We calculated the outward shift of the neighbours, maximum shift of a host atom and defect formation energy of 10 point defects in crystals that contain germanium with MACE-MPA-0, using MACE, and collected the results in the table.

<table>
<tr><th>crystal</th><th>crystal structure</th><th>defect</th><th>mean outward shift of neighbours (Å)</th><th>max. shift of a host atom (Å)</th><th>defect formation energy (eV)</th></tr>
<tr><td>Si5Ge2</td><td>Cm</td><td>Ge-on-Si antisite (site 2 of 10), cell of 42 atoms</td><td>0.033</td><td>0.03</td><td>0.015</td></tr>
<tr><td>Si3Ge3N8</td><td>P-6</td><td>Si-on-Ge antisite, cell of 42 atoms</td><td>-0.086</td><td>0.10</td><td>-2.418</td></tr>
<tr><td>GeSn4Te5</td><td>R-3m</td><td>Sn-on-Te antisite (site 1 of 3), cell of 30 atoms</td><td>-0.102</td><td>0.10</td><td>1.104</td></tr>
<tr><td>SiGe2SnO8</td><td>Pmmm</td><td>Sn-on-Ge antisite (site 2 of 2), cell of 36 atoms</td><td>0.105</td><td>0.14</td><td>0.676</td></tr>
<tr><td>GeSb2Te4</td><td>–</td><td>Ge-on-Te antisite (next to 3 Sb), sheet, cell of 28 atoms</td><td>-0.160</td><td>0.16</td><td>1.095</td></tr>
<tr><td>Si5Ge</td><td>Cmc2_1</td><td>Si vacancy (site 5 of 5), cell of 35 atoms</td><td>-0.065</td><td>0.19</td><td>2.334</td></tr>
<tr><td>Sc2GeTe3Se</td><td>–</td><td>Ge vacancy, sheet, cell of 27 atoms</td><td>-0.069</td><td>0.20</td><td>1.012</td></tr>
<tr><td>Zr2SiGeO8</td><td>P-4m2</td><td>Ge-on-Zr antisite, cell of 24 atoms</td><td>-0.197</td><td>0.21</td><td>5.360</td></tr>
<tr><td>Hf2SiGeO8</td><td>I-4</td><td>O vacancy (next to 1 Ge), cell of 23 atoms</td><td>-0.322</td><td>0.32</td><td>4.185</td></tr>
<tr><td>GeSn3O8</td><td>Immm</td><td>O vacancy (site 2 of 3), cell of 23 atoms</td><td>-0.201</td><td>0.73</td><td>4.111</td></tr>
</table>

Start with the extremes: the maximum shift of a host atom is largest for the O vacancy in GeSn3O8, at 0.73 Å, and smallest for the Ge-on-Si antisite in Si5Ge2, at 0.03 Å. As a rule, the higher the defect formation energy, the larger the maximum shift of a host atom, though not without exceptions. Not every pair follows this. For the Sn-on-Te antisite in GeSn4Te5 and the Ge vacancy in Sc2GeTe3Se the defect formation energy is 1.104 eV and 1.012 eV, and the maximum shift of a host atom is 0.10 Å and 0.20 Å, so the Sn-on-Te antisite in GeSn4Te5 has the higher defect formation energy but the smaller maximum shift of a host atom. Averaged over the 4 crystals that contain oxygen, the maximum shift of a host atom is 0.35 Å. The remaining crystals average 0.13 Å. A similar defect formation energy does not mean a similar maximum shift of a host atom. The O vacancy in Hf2SiGeO8 and the O vacancy in GeSn3O8 have a defect formation energy of 4.185 eV and 4.111 eV, but a maximum shift of a host atom of 0.32 Å and 0.73 Å.